The ionisation energy and electron affinity of films with (110) faces

The table below lists the ionisation energy and electron affinity of 11 films with (110) faces, all calculated with LDA in GPAW. Before these calculations, the structures were relaxed with a different method, r2SCAN.

```json
[
  {"crystal": "ZnO(110)", "crystal structure": "zinc blende", "film": "11.3 Å", "ionisation energy (eV)": 6.274, "electron affinity (eV)": 5.2},
  {"crystal": "AgGaS2(110)", "crystal structure": "I-42d", "film": "8.2 Å", "ionisation energy (eV)": 6.186, "electron affinity (eV)": 4.6},
  {"crystal": "TiCoBi(110)", "crystal structure": "half-Heusler", "film": "4.2 Å", "ionisation energy (eV)": 4.351, "electron affinity (eV)": 4.3},
  {"crystal": "TlI(110)", "crystal structure": "CsCl type", "film": "14.9 Å", "ionisation energy (eV)": 5.744, "electron affinity (eV)": 4.1},
  {"crystal": "TiRhAs(110)", "crystal structure": "half-Heusler", "film": "8.2 Å", "ionisation energy (eV)": 4.440, "electron affinity (eV)": 4.3},
  {"crystal": "HgTe(110)", "crystal structure": "zinc blende", "film": "6.9 Å", "ionisation energy (eV)": 5.136, "electron affinity (eV)": 4.5},
  {"crystal": "InCuSe2(110)", "crystal structure": "I-42d", "film": "6.1 Å", "ionisation energy (eV)": 5.408, "electron affinity (eV)": 4.7},
  {"crystal": "SnSeS(110)", "crystal structure": "Imma", "film": "10.6 Å", "ionisation energy (eV)": 5.806, "electron affinity (eV)": 5.3},
  {"crystal": "SnPbTe2(110)", "crystal structure": "P4/mmm", "film": "9.6 Å", "ionisation energy (eV)": 4.469, "electron affinity (eV)": 4.1},
  {"crystal": "Cs2PtH3F3(110)", "crystal structure": "Fmm2", "film": "12.4 Å", "ionisation energy (eV)": 5.590, "electron affinity (eV)": 3.3},
  {"crystal": "ZnS(110)", "crystal structure": "zinc blende", "film": "9.5 Å", "ionisation energy (eV)": 6.218, "electron affinity (eV)": 4.0}
]
```

Among all entries, the highest ionisation energy is found for ZnO(110) and the lowest ionisation energy for TiCoBi(110), with values of 6.274 eV and 4.351 eV respectively. Neither a rising nor a falling tendency of the electron affinity with the ionisation energy can be made out in these data.

Although the ionisation energy of TlI(110) (5.744 eV) is close to that of SnSeS(110) (5.806 eV), the electron affinity is 4.1 eV for the one and 5.3 eV for the other. Taking the 3 crystals that contain sulfur as one group, their mean ionisation energy comes to 6.070 eV, against 5.176 eV for all other crystals in the table.